Calculated values, r2SCAN in GPAW 26.7.0: volume per atom, effective electron mass and elastic constant C11 for 12 crystals of three elements, one row per crystal.

| crystal | structure | volume per atom (Å³) | electron mass (mₑ) | C11 (GPa) |
|---|---|---|---|---|
| NaAlTe2 | I-42d | 33.8 | 0.23 | 49 |
| CsPbCl3 | cubic perovskite | 36.5 | 0.28 | 59 |
| LaTlSe2 | R-3m | 32.3 | 1.21 | 70 |
| Zn3HgTe4 | P3m1 | 30.1 | 0.09 | 74 |
| GaAgSe2 | I-42d | 24.9 | 0.10 | 77 |
| ZnCdSe2 | P3m1 | 25.6 | 0.11 | 82 |
| Ga2SiSe | I-42d | 23.3 | 0.19 | 99 |
| Zn3HgSe4 | P-4m2 | 24.2 | 0.09 | 101 |
| GaCuS2 | I-42d | 18.8 | 0.17 | 117 |
| Ga5InAs6 | P3m1 | 23.8 | 0.04 | 134 |
| TiNiGe | half-Heusler | 14.8 | 0.94 | 271 |
| TiFeTe | half-Heusler | 16.7 | 0.68 | 301 |

Where the elastic constant C11 is higher, the volume per atom is usually smaller. The rule is not strict. One exception is CsPbCl3: its elastic constant C11 is higher than that of NaAlTe2 (59 GPa against 49 GPa), yet its volume per atom is larger (36.5 Å³ against 33.8 Å³). Of all rows, TiFeTe shows the highest elastic constant C11, at 301 GPa. The lowest elastic constant C11 belongs to NaAlTe2, at 49 GPa.